Crystals of two elements: shortest interatomic distances

For 19 crystals of two elements we computed the shortest interatomic distances at the PBEsol level in the unnamed code. The results are given in the following table. Unlike the other columns, the mean atomic mass is simply worked out from the formula.

```json
[
  {"crystal": "Y5Ge3", "structure": "P6_3/mcm", "mean atomic mass (u)": 82.8, "shortest distance (Å)": 2.900},
  {"crystal": "GeS", "structure": "GeS type", "mean atomic mass (u)": 52.3, "shortest distance (Å)": 2.436},
  {"crystal": "Si3N4", "structure": "Fd-3m", "mean atomic mass (u)": 20.0, "shortest distance (Å)": 1.776},
  {"crystal": "TiH2", "structure": "P4/nmm", "mean atomic mass (u)": 16.6, "shortest distance (Å)": 1.887},
  {"crystal": "CrB2", "structure": "P6/mmm", "mean atomic mass (u)": 24.5, "shortest distance (Å)": 1.706},
  {"crystal": "CaNi5", "structure": "P6/mmm", "mean atomic mass (u)": 55.6, "shortest distance (Å)": 2.391},
  {"crystal": "VO2", "structure": "C2/m", "mean atomic mass (u)": 27.6, "shortest distance (Å)": 1.697},
  {"crystal": "MgBr2", "structure": "CdI2 type", "mean atomic mass (u)": 61.4, "shortest distance (Å)": 2.646},
  {"crystal": "AlPt3", "structure": "P4/mbm", "mean atomic mass (u)": 153.1, "shortest distance (Å)": 2.546},
  {"crystal": "TiPd", "structure": "Pmma", "mean atomic mass (u)": 77.1, "shortest distance (Å)": 2.709},
  {"crystal": "MoS2", "structure": "3R-MoS2 type", "mean atomic mass (u)": 53.4, "shortest distance (Å)": 2.380},
  {"crystal": "FeNi", "structure": "P4/mmm", "mean atomic mass (u)": 57.3, "shortest distance (Å)": 2.467},
  {"crystal": "B13C2", "structure": "R-3m", "mean atomic mass (u)": 11.0, "shortest distance (Å)": 1.443},
  {"crystal": "ZrC", "structure": "rock salt", "mean atomic mass (u)": 51.6, "shortest distance (Å)": 2.334},
  {"crystal": "MgS", "structure": "rock salt", "mean atomic mass (u)": 28.2, "shortest distance (Å)": 2.591},
  {"crystal": "HfO2", "structure": "Pnma", "mean atomic mass (u)": 70.2, "shortest distance (Å)": 2.121},
  {"crystal": "Sr2Si", "structure": "P6_3/mmc", "mean atomic mass (u)": 67.8, "shortest distance (Å)": 3.086},
  {"crystal": "Ni3Sn", "structure": "Cu3Au type", "mean atomic mass (u)": 73.7, "shortest distance (Å)": 2.600},
  {"crystal": "TlBr", "structure": "zinc blende", "mean atomic mass (u)": 142.1, "shortest distance (Å)": 3.166}
]
```

For the shortest interatomic distance, the range runs from 1.443 Å for B13C2 up to 3.166 Å for TlBr. On the whole, the mean atomic mass goes up with the shortest interatomic distance: where the shortest interatomic distance is larger, the mean atomic mass is mostly higher too. For MgS against HfO2 it works the other way: the larger shortest interatomic distance belongs to MgS (2.591 Å against 2.121 Å), but the mean atomic mass of MgS is lower (28.2 u against 70.2 u). AlPt3 and MgS have nearly the same shortest interatomic distance (2.546 Å and 2.591 Å), but clearly different mean atomic masses: 153.1 u for AlPt3 and 28.2 u for MgS.